# Minimum direct gap and electron affinity of films that contain selenium, calculated values

Calculated values of the minimum direct gap and electron affinity are reported here for 8 films that contain selenium. All calculations used PBE+D3(BJ) as implemented in VASP. All calculations start from geometries previously relaxed with PBE.

| crystal | crystal structure | film | minimum direct gap (eV) | electron affinity (eV) |
|---|---|---|---|---|
| AlAgSeS(010) | Cc | 4.2 Å | 2.978 | 3.5 |
| BiSeI(010) | Pnma | 4.2 Å | 2.066 | 4.0 |
| Zn3TeSeS(010) | Cm | 6.1 Å | 1.993 | 3.6 |
| NaGaSe2(101) | I4/mcm | 4.9 Å | 1.954 | 2.6 |
| InAgSe2(110) | I-42d | 4.4 Å | 1.938 | 4.0 |
| ZnIn2Se4(101) | I-42m | 5.2 Å | 1.636 | 4.8 |
| HgSe(110) | zinc blende | 6.6 Å | 0.664 | 4.7 |
| SnSeS(110) | Imma | 13.5 Å | 0.480 | 5.4 |

Electron affinity and minimum direct gap broadly run against each other in this set, with a larger electron affinity usually matched by a smaller minimum direct gap. The tendency does not hold for BiSeI(010) compared with NaGaSe2(101). Although the electron affinity of BiSeI(010) is larger, 4.0 eV as opposed to 2.6 eV, its minimum direct gap of 2.066 eV is larger than the 1.954 eV of NaGaSe2(101).